### Table of density and volume per atom for crystals that contain aluminium

In the table, 8 crystals that contain aluminium are given with their density and volume per atom, which were obtained from TM calculations in VASP. The mean atomic mass is not a calculated result but follows from the formula.

| crystal | density (g/cm³) | volume per atom (Å³) | mean atomic mass (u) |
|---|---|---|---|
| AlIrWMo (Pmmm) | 14.03 | 14.76 | 125 |
| Al2GaCd3Bi3Te3 (Cm) | 6.19 | 32.87 | 123 |
| AlCuHg2Se4 (I-4) | 6.74 | 24.87 | 101 |
| TiAl2Pt (P4/mmm) | 8.19 | 15.05 | 74 |
| Al2Se2S (Cm) | 3.49 | 23.19 | 49 |
| TiAl2Co (P4/mmm) | 4.94 | 13.50 | 40 |
| ScAl2N3 (Immm) | 4.14 | 9.41 | 23 |
| Al2O3 (R3m) | 3.73 | 9.07 | 20 |

- For AlIrWMo, a density of 14.03 g/cm³ is calculated, which is the highest in the table. The lowest density is that of Al2Se2S, 3.49 g/cm³.
- In general, the mean atomic mass is higher where the density is higher.
- This does not hold for every pair. TiAl2Pt has a higher density than Al2GaCd3Bi3Te3 (8.19 g/cm³ against 6.19 g/cm³), but a lower mean atomic mass (74 u against 123 u).
- For Al2GaCd3Bi3Te3 and TiAl2Pt, the ordering in density is set by the volume per atom. The atoms of Al2GaCd3Bi3Te3 take up more room (32.87 Å³ against 15.05 Å³), and this outweighs their higher mass, since density is the ratio of the two.